Calculated values of the band gap and volume per atom are reported here for 8 crystals of space group Fm-3m. All calculations were carried out in VASP at the PBEsol level.

| crystal | band gap (eV) | volume per atom (Å³) |
|---|---|---|
| Cs2LiInCl6 | 2.9 | 26.71 |
| Cs2InCuCl6 | 0.0 | 25.78 |
| Rb2CuPbBr6 | 0.0 | 31.76 |
| TaAu3 | 0.0 | 16.94 |
| KInAg2F6 | 2.2 | 17.57 |
| Na2PdI6 | 0.0 | 35.36 |
| Li2NbBiO6 | 1.0 | 12.91 |
| MgSc6CdC2 | 0.0 | 18.78 |

Across these crystals, the band gap gives no clear indication of the volume per atom.